The table lists 12 sheets that contain tungsten. For each one it gives the effective electron mass and mean nearest-neighbour distance. All values were calculated with rev-vdW-DF2 in VASP.

<table>
<tr><th>crystal</th><th>form</th><th>electron mass (mₑ)</th><th>mean nearest-neighbour distance (Å)</th></tr>
<tr><td>WTe2</td><td>3 layers</td><td>0.45</td><td>2.74</td></tr>
<tr><td>WSe2</td><td>5 layers</td><td>0.52</td><td>2.55</td></tr>
<tr><td>WMo3O12</td><td>2 layers</td><td>0.56</td><td>1.81</td></tr>
<tr><td>WMoTe2S2</td><td>single layer</td><td>0.50</td><td>2.51</td></tr>
<tr><td>WMoTe3Se</td><td>2 layers</td><td>1.12</td><td>2.64</td></tr>
<tr><td>W2TeSe2S</td><td>2 layers</td><td>0.49</td><td>2.51</td></tr>
<tr><td>W2Se3S</td><td>2 layers</td><td>0.62</td><td>2.48</td></tr>
<tr><td>WMoTeSe3</td><td>2 layers</td><td>0.53</td><td>2.57</td></tr>
<tr><td>W4Se7S</td><td>2 layers</td><td>0.64</td><td>2.50</td></tr>
<tr><td>WSeS</td><td>3 layers</td><td>0.58</td><td>2.46</td></tr>
<tr><td>WS2</td><td>4 layers</td><td>0.57</td><td>2.42</td></tr>
<tr><td>WMoO6</td><td>single layer</td><td>0.50</td><td>1.79</td></tr>
</table>

At the top for mean nearest-neighbour distance stands WTe2, with 2.74 Å. At the bottom stands WMoO6, with 1.79 Å. Does the effective electron mass follow the mean nearest-neighbour distance here? Not in any clear way.